**Table of films with (100) faces: surface energy and work function**

The table lists the surface energy and work function of 11 films with (100) faces. All values were calculated with LDA in GPAW.

| crystal | crystal structure | film | surface energy (J/m²) | work function (eV) |
|---|---|---|---|---|
| NiPtGe2(100) | Pmn2_1 | 3.6 Å | 1.29 | 5.136 |
| NiAs2(100) | Pnnm | 4.7 Å | 1.75 | 5.082 |
| PdSe2(100) | Pa-3 | 12.4 Å | 0.45 | 5.077 |
| Pt2SiGe(100) | Pmn2_1 | 3.6 Å | 1.23 | 5.026 |
| NbAs2(100) | C2/m | 16.2 Å | 1.78 | 4.881 |
| TaNbAsP(100) | Imm2 | 6.7 Å | 2.81 | 4.876 |
| TaRuO4(100) | Cmmm | 9.6 Å | 1.64 | 4.847 |
| Nb2AsP(100) | Imm2 | 10.0 Å | 2.83 | 4.808 |
| MoSnO4(100) | Cmmm | 9.9 Å | 0.85 | 4.672 |
| Pd2GeSn(100) | Pmn2_1 | 3.6 Å | 1.23 | 4.650 |
| SrSi(100) | Cmcm | 4.7 Å | 0.98 | 2.842 |

In this table, no clear relation is seen between surface energy and work function. Of all entries, the surface energy of Nb2AsP(100) is highest (2.83 J/m²). That of PdSe2(100) is lowest (0.45 J/m²). Averaged over the 3 crystals that contain niobium, the surface energy is 2.47 J/m². Averaged over the others, it is 1.18 J/m².